## Density and volume per atom of crystals of space group Cm

Values of density and volume per atom for 13 crystals of space group Cm follow. They were calculated with AM05 in SIESTA. Unlike the other columns, the mean atomic mass is taken from the formula.

```
crystal       density (g/cm³)  mean atomic mass (u)  volume per atom (Å³)
Zn5CdO6                 5.927                  44.6                12.497
Zn2Be2Te3S              5.083                  70.5                23.017
GaAl3As4                4.014                  56.3                23.287
In2AsP                  5.084                  83.9                27.398
In5As4P                 5.316                  90.5                28.260
ZnCdHg3Te4Se            6.956                 136.9                32.678
AlIn3SbP3               4.550                  73.3                26.738
Y2Sc3InN6               5.628                  42.6                12.578
TiWN                   11.459                  81.9                11.869
Si3Ge5                  4.216                  55.9                22.028
Sc3Ga2InN6              5.946                  39.4                11.011
Si5Sn3                  4.067                  62.1                25.342
In4As2PN                5.542                  81.8                24.500
```

In most cases a crystal with a larger volume per atom also has a higher mean atomic mass. The trend does not hold for GaAl3As4 and TiWN. GaAl3As4 has the larger volume per atom, 23.287 Å³ against 11.869 Å³, but its mean atomic mass is lower, 56.3 u against 81.9 u. At 32.678 Å³, the volume per atom of ZnCdHg3Te4Se is the largest volume per atom in the table. At 11.011 Å³, that of Sc3Ga2InN6 is the smallest volume per atom. For the 4 crystals that contain nitrogen, the volume per atom averages 14.989 Å³. The remaining crystals average 24.583 Å³.